Calculations with PBEsol in GPAW gave the formation energy and volume per atom listed here for 15 crystals that contain phosphorus. The mean atomic mass followed directly from the chemical formula.

```
crystal         structure  mean atomic mass (u)  formation energy (eV/atom)  volume per atom (Å³)
Ir2P         antifluorite                   138                     −0.4210                  14.2
Ta2AsP                 Pc                   117                     −0.7990                  16.3
Ta2WMoP4             P3m1                    96                     −0.8131                  14.9
Nb2Cd3Sb2P2          Cmm2                    92                      0.0997                  24.3
In2AsP                 Pm                    84                     −0.2069                  26.6
TaNb3AsP3              Cm                    78                     −0.9950                  15.9
AlIn5As2P4             Cm                    73                     −0.2513                  25.3
KIn2PC               P4mm                    62                      0.4590                  25.0
Mg2Cu2AsP           P-6m2                    47                     −0.3456                  16.1
Cu3PS4             Pmn2_1                    44                     −0.3311                  16.9
Al2B3As4P              Cm                    42                     −0.0600                  16.5
Mg3Cu3P4            P-43m                    39                     −0.2067                  17.6
VP2                  C2/m                    38                     −0.7334                  13.4
MgInP2C2             Pmm2                    38                      0.3430                  16.5
LiAlPBr            P6_3mc                    36                     −0.2128                  24.1
```

The volume per atom ranged from 13.4 Å³ for VP2 to 26.6 Å³ for In2AsP. As a tendency, crystals with a higher formation energy also showed a larger volume per atom. This did not hold for MgInP2C2 and AlIn5As2P4. MgInP2C2 had a higher formation energy (0.3430 eV/atom, against −0.2513 eV/atom for AlIn5As2P4), and yet its volume per atom was smaller: 16.5 Å³ against 25.3 Å³. Taken as a group, the 4 crystals that contain indium averaged 23.4 Å³ in volume per atom, the remaining ones 17.3 Å³. With almost equal formation energy (−0.2069 eV/atom for In2AsP, −0.2067 eV/atom for Mg3Cu3P4), the two differed clearly in volume per atom, at 26.6 Å³ and 17.6 Å³.